## Films with (100) faces: calculated ionisation energy, minimum direct gap and electron affinity

The table lists the ionisation energy, minimum direct gap and electron affinity of 7 films with (100) faces, calculated with PBE+rVV10L in VASP 6.6.1. The structures were not relaxed with the method used here but with PBEsol.

```
crystal          crystal structure                    film  ionisation energy (eV)  minimum direct gap (eV)  electron affinity (eV)
KMg3Tl2Bi3(100)                  –  7 Å, Tl at the surface                     4.4                    0.237                   4.186
KMgBi(100)                       –   7 Å, K at the surface                     3.6                    0.330                   3.316
AlGa2SbAs2(100)               Imm2                   8.3 Å                     4.8                    0.725                   4.080
Ga3SbAs2(100)                 Imm2                   8.3 Å                     4.8                    0.988                   3.989
AlGaInAs3(100)                Imm2                   8.2 Å                     5.0                    1.112                   4.065
Ca2SnO4(100)                  Pbam                   8.6 Å                     5.6                    1.633                   4.062
LiInO2(100)               I4_1/amd                  10.8 Å                     5.5                    2.106                   3.619
```

Among these crystals, the minimum direct gap is largest for LiInO2(100) (2.106 eV) and smallest for KMg3Tl2Bi3(100) (0.237 eV). Most crystals with a larger minimum direct gap also show a higher ionisation energy. An exception appears when KMgBi(100) is compared with KMg3Tl2Bi3(100). With a minimum direct gap of 0.330 eV against 0.237 eV, KMgBi(100) has the larger minimum direct gap, while its ionisation energy (3.6 eV) is lower than that of KMg3Tl2Bi3(100) (4.4 eV).